### Table of maximum gap near the Fermi level and distance to the site's neighbours for point defects in crystals that contain indium

The data set covers 14 point defects in crystals that contain indium. For each of them the maximum gap near the Fermi level and distance to the site's neighbours were calculated in VASP with PBE, and the results are listed in the table.

```
crystal	crystal structure	defect	max. gap near the Fermi level (eV)	mean distance to neighbours (Å)
Al3GaIn2N6	P3m1	Ge-doped, cell of 36 atoms	0.4	1.95
AlGaInN3	P3m1	Ge-doped, cell of 24 atoms	0.3	1.99
Al2InN3	Cmc2_1	16.7% O	0.8	2.01
Ga3InN4	Pc	12.5% C	0.9	2.04
ScAl4InN6	Cm	8.33% Cd	2.1	2.21
ScInN2	R-3m	Ti-doped, cell of 32 atoms	1.1	2.21
Al3In2N5	R-3m	Ti-doped, cell of 40 atoms	1.8	2.23
Al3GaInN5	R3m	Hg-doped, cell of 40 atoms	0.7	2.23
GaInO3	R-3	Cd-doped, cell of 40 atoms	1.0	2.25
Y2ScInN4	I-4m2	Al-doped, cell of 32 atoms	1.0	2.28
Al4GaInN6	Cm	16.7% S	1.1	2.37
Al3InAs4	P-43m	Si-doped, cell of 32 atoms	1.1	2.48
InAlN2	P3m1	Se-doped, cell of 36 atoms	0.4	2.58
InBr	Cmcm	Zn-doped, cell of 24 atoms	0.7	3.03
```

The distance to the site's neighbours is largest for Zn-doped InBr, with 3.03 Å, and smallest for Ge-doped Al3GaIn2N6, with 1.95 Å. No clear trend connects the maximum gap near the Fermi level with the distance to the site's neighbours here. The 11 crystals that contain nitrogen have a mean distance to the site's neighbours of 2.19 Å, compared with 2.59 Å for the rest.